Calculated formation energies of crystals of space group P4/nmm that contain copper

For this screening we calculated the formation energies of 11 crystals of space group P4/nmm that contain copper using PBEsol as implemented in VASP, and the results are collected in the table. One column, the mean atomic mass, is simply worked out from the formula rather than calculated.

```
crystal     formation energy (eV/atom)  mean atomic mass (u)
LiAl2Cu2                        0.0059                  37.6
Hf2Cu3                         -0.1517                 109.5
Ti2Cu3                         -0.1263                  57.3
LaCuTeO                        -1.9377                  86.5
CuW                             0.3500                 123.7
CuAuSb                          0.0301                 127.4
CdCuO2                         -0.5620                  52.0
LaCuSb2                        -0.7581                 111.5
KCuTe                          -0.4958                  76.7
ZrCuPb2                        -0.0732                 142.3
CoCu4Ag2Rh                      0.2217                  79.0
```

Across this set, knowing the mean atomic mass of a crystal says little about its formation energy. At the top of the range, the formation energy of CuW is highest, at 0.3500 eV/atom. At the bottom sits LaCuTeO, with -1.9377 eV/atom.